This table covers 13 films with (0001) faces. For each of them it gives the surface energy and mean nearest-neighbour distance. The values come from PET-OMat-S calculations run in UPET.

| crystal | crystal structure | film | surface energy (J/m²) | mean nearest-neighbour distance (Å) |
|---|---|---|---|---|
| TaCo3(0001) | R-3m | 10.3 Å | 2.4 | 2.508 |
| Zr3N2(0001) | R-3c | 5.2 Å | 2.1 | 2.102 |
| VSi2(0001) | P6_222 | 8.5 Å | 2.0 | 2.466 |
| Fe3Ge(0001) | P6_3/mmc | 8.3 Å | 1.6 | 2.510 |
| Cu(0001) | hcp | 10.6 Å | 1.4 | 2.550 |
| Al3Pt2(0001) | P-3m1 | 5.2 Å | 1.3 | 2.574 |
| Ni3S2(0001) | R32 | 4.7 Å | 1.2 | 2.196 |
| Al(0001) | P6_3/mmc | 4.7 Å | 0.7 | 2.840 |
| La2O3(0001) | P-3m1 | 12.1 Å | 0.6 | 2.437 |
| Ag3As(0001) | P6_3/mmc | 7.2 Å | 0.6 | 2.918 |
| Mg3Cd(0001) | P6_3/mmc | 10.1 Å | 0.5 | 3.124 |
| Te(0001) | P3_121 | 4.0 Å | 0.3 | 2.611 |
| Rb3Bi(0001) | P6_3/mmc | 17.4 Å | 0.1 | 3.831 |

Sorted by surface energy, the table starts with Rb3Bi(0001) at 0.1 J/m². It ends with TaCo3(0001) at 2.4 J/m². In most pairs of crystals, the one with the higher surface energy has the smaller mean nearest-neighbour distance. An exception appears with Cu(0001) and La2O3(0001). With 1.4 J/m², Cu(0001) has the higher surface energy, while La2O3(0001) has 0.6 J/m². The mean nearest-neighbour distance of Cu(0001), 2.550 Å, is larger than the 2.437 Å of La2O3(0001). A further exception involves TaCo3(0001) and Ni3S2(0001). The surface energy is 2.4 J/m² for TaCo3(0001) and 1.2 J/m² for Ni3S2(0001). So TaCo3(0001) has the higher surface energy. Its mean nearest-neighbour distance of 2.508 Å is nevertheless larger than the 2.196 Å of Ni3S2(0001).